**Crystals of space group I4/mmm that contain nickel: density of states near the Fermi level, density, formation energy and lattice parameter a**

The table below lists the density of states near the Fermi level, density, formation energy and lattice parameter a of 8 crystals of space group I4/mmm that contain nickel, all calculated with r2SCAN in GPAW 26.7.0.

```
crystal   DOS within 0.2 eV of the Fermi level (states/eV per atom)  density (g/cm³)  formation energy (eV/atom)  a (Å)
LuNi2Ge2                                                      0.606            9.425                       −0.66  3.990
LuGa2Ni2                                                      0.715            9.205                       −0.54  3.928
LuNi2Si2                                                      0.579            8.093                       −0.84  3.890
LaNi2Ge2                                                      0.777            7.697                       −0.70  4.185
YNi2B2C                                                       0.487            6.181                       −0.59  3.516
NiSi2                                                         0.468            5.054                        0.12  3.313
Co2NiSi6                                                      0.229            5.011                       −0.41  3.778
CoNi2Si6                                                      0.138            4.968                       −0.40  3.785
```

Crystals with a larger lattice parameter a mostly also have a higher density of states near the Fermi level. This does not hold for CoNi2Si6 and YNi2B2C, though: the lattice parameter a of CoNi2Si6 is larger (3.785 Å compared with 3.516 Å), yet its density of states near the Fermi level is lower than that of YNi2B2C (0.138 states/eV per atom compared with 0.487 states/eV per atom). The lattice parameter a ranges from 3.313 Å for NiSi2 up to 4.185 Å for LaNi2Ge2.